**Computed gap between filled and empty levels and substitution energy of selenium-doped crystals**

Here you will find calculated values of the gap between filled and empty levels and substitution energy for 9 selenium-doped crystals. The calculations were done with r2SCAN+rVV10 in the unnamed code.

```json
[
  {"crystal": "Y3BiO3", "crystal structure": "C2/m", "defect": "Se-doped, cell of 28 atoms", "gap between filled and empty levels (eV)": 0.4, "substitution energy (eV)": 3.614},
  {"crystal": "Sr3Ti2O7", "crystal structure": "I4/mmm", "defect": "Se-doped, cell of 48 atoms", "gap between filled and empty levels (eV)": 1.7, "substitution energy (eV)": 5.657},
  {"crystal": "BaLiP", "crystal structure": "P-62m", "defect": "Se-doped, cell of 27 atoms", "gap between filled and empty levels (eV)": 0.0, "substitution energy (eV)": -0.444},
  {"crystal": "PbTiO3", "crystal structure": "P4mm", "defect": "Se-doped, cell of 40 atoms", "gap between filled and empty levels (eV)": 2.4, "substitution energy (eV)": 8.598},
  {"crystal": "Y2C3N6", "crystal structure": "C2/m", "defect": "Se-doped, cell of 33 atoms", "gap between filled and empty levels (eV)": 1.1, "substitution energy (eV)": 4.026},
  {"crystal": "SrTiO3", "crystal structure": "I4/mcm", "defect": "Se-doped, cell of 40 atoms", "gap between filled and empty levels (eV)": 1.2, "substitution energy (eV)": 9.596},
  {"crystal": "Sc2O3", "crystal structure": "C2/m", "defect": "Se-doped, cell of 45 atoms", "gap between filled and empty levels (eV)": 3.0, "substitution energy (eV)": 5.770},
  {"crystal": "ZnAl2O4", "crystal structure": "spinel", "defect": "Se-doped, cell of 28 atoms", "gap between filled and empty levels (eV)": 2.2, "substitution energy (eV)": 6.258},
  {"crystal": "Ge3N4", "crystal structure": "P6_3/m", "defect": "Se-doped, cell of 42 atoms", "gap between filled and empty levels (eV)": 1.6, "substitution energy (eV)": 5.614}
]
```

The gap between filled and empty levels ranges from 0.0 eV for Se-doped BaLiP to 3.0 eV for Se-doped Sc2O3. As a general tendency, the substitution energy is higher where the gap between filled and empty levels is larger. Se-doped Sc2O3 and Se-doped SrTiO3 go against this tendency. The gap between filled and empty levels of Se-doped Sc2O3 (3.0 eV) is larger than that of Se-doped SrTiO3 (1.2 eV), yet its substitution energy (5.770 eV) is lower than the substitution energy of Se-doped SrTiO3 (9.596 eV). If the table is split into the 6 crystals that contain oxygen and the rest, the mean gap between filled and empty levels is 1.8 eV for the first group and 0.9 eV for the second. The energies listed are for neutral defects. Atoms added or removed are exchanged with the pure elements.